Calculated minimum direct gaps of crystals of three elements

We begin with a table of 15 crystals of three elements and their minimum direct gaps. The values come from calculations with r2SCAN+D3(BJ), carried out in GPAW. These calculations start from structures that had been relaxed with PBE+D3(BJ), not with the method used for the values themselves. The column with the mean atomic mass is not calculated. Its values follow from the formula of each crystal.

| crystal | minimum direct gap (eV) | mean atomic mass (u) |
|---|---|---|
| AgAsBr4 (C2/m) | 1.345 | 83.7 |
| Bi2Te2Se (R3m) | 0.590 | 150.4 |
| Hg3TeS2 (C2) | 0.898 | 132.2 |
| AlB5N6 (P-6m2) | 3.205 | 13.8 |
| ZnCdCl4 (C2/m) | 4.519 | 53.3 |
| Sb2TeSe2 (R-3m) | 0.315 | 105.8 |
| GaTlS2 (P-6m2) | 0.556 | 84.6 |
| Ga4Se3S (Pm) | 1.427 | 68.5 |
| As2Se2S (Cm) | 1.021 | 68.0 |
| Ga2SeS (P3m1) | 1.632 | 62.6 |
| AlPS4 (I222) | 2.914 | 31.0 |
| AgBiO2 (P4mm) | 0.714 | 87.2 |
| Ga3Se3N (P-62m) | 1.858 | 65.7 |
| ZnSnSe2 (R3m) | 0.662 | 85.5 |
| CuAsBr4 (C2/m) | 0.365 | 76.3 |

Of all the crystals listed, ZnCdCl4 has the largest minimum direct gap, at 4.519 eV. The smallest minimum direct gap belongs to Sb2TeSe2, at 0.315 eV. If we compare the mean atomic mass with the minimum direct gap, we see a general tendency for a higher mean atomic mass to come with a smaller minimum direct gap. An exception is Hg3TeS2. Its mean atomic mass (132.2 u) is higher than that of CuAsBr4 (76.3 u), while its minimum direct gap (0.898 eV) is larger than that of CuAsBr4 (0.365 eV). Among the crystals, 3 contain tellurium. Their mean minimum direct gap is 0.601 eV, against 1.685 eV for the other crystals.